The following table summarizes the elastic constant C12, elastic constant C13 and elastic constant C11 calculated for 8 crystals that contain oxygen, where every calculation used SevenNet-l3i5+D3(BJ) in SevenNet.

| crystal | C12 (GPa) | C13 (GPa) | C11 (GPa) |
|---|---|---|---|
| ZrZnO3 (R3c) | 136.6 | 112.2 | 261 |
| Sr3Nb2O8 (R-3m) | 44.5 | 70.8 | 97 |
| LuScI2O2 (P4mm) | 31.5 | 9.2 | 128 |
| Ca2TiMnO6 (P4/mmm) | 114.7 | 96.3 | 297 |
| ZnI2O6 (P3) | 45.6 | 23.6 | 87 |
| AgBiO2 (P4mm) | 94.7 | 35.7 | 60 |
| Sr5Ta2Nb2O15 (P-3m1) | 86.6 | 77.6 | 230 |
| LiScO2 (R-3m) | 70.9 | 36.3 | 221 |

A higher elastic constant C11 is mostly found in crystals whose elastic constant C13 is also higher. Not all pairs follow the trend. For AgBiO2, the elastic constant C13 is higher than for LuScI2O2 (35.7 GPa against 9.2 GPa), while the elastic constant C11 of AgBiO2 (60 GPa) is lower than that of LuScI2O2 (128 GPa). The elastic constant C13 ranges from 9.2 GPa for LuScI2O2 to 112.2 GPa for ZrZnO3. The elastic constant C13 of AgBiO2 (35.7 GPa) is close to that of LiScO2 (36.3 GPa), yet the two differ markedly in elastic constant C11, with 60 GPa against 221 GPa.